**Crystals of four elements and their effective electron mass and band gap**

The table below lists effective electron mass and band gap for 7 crystals of four elements, all calculated at the vdW-DF level with SIESTA. Relaxation of the structures had been done with PBEsol before this step.

| crystal | structure | electron mass (mₑ) | band gap (eV) |
|---|---|---|---|
| Rb2AgSbO4 | P2_1/m | 0.45 | 1.35 |
| Ba2ZrPbO6 | P4/mmm | 0.29 | 1.42 |
| Rb2AgAsO4 | P2_1/m | 0.41 | 1.69 |
| YVPb2O6 | Amm2 | 1.27 | 2.42 |
| Rb2AgPO4 | P2_1/m | 0.48 | 2.49 |
| Ba5Ta2Nb2O15 | P-3m1 | 0.88 | 3.24 |
| LaCN2Cl | P2_1/m | 3.74 | 3.35 |

In general, the effective electron mass is larger where the band gap is larger, with some exceptions. Against this trend, Ba2ZrPbO6 has a larger band gap than Rb2AgSbO4 (1.42 eV and 1.35 eV), but its effective electron mass of 0.29 mₑ is smaller than the 0.45 mₑ of Rb2AgSbO4. For Rb2AgPO4 2.49 eV, Rb2AgAsO4 1.69 eV, Rb2AgSbO4 1.35 eV, the band gap decreases steadily as one element moves down its group.

From calculations of this kind alone, it cannot be said whether every one of these crystals can be made. Some exist only on paper.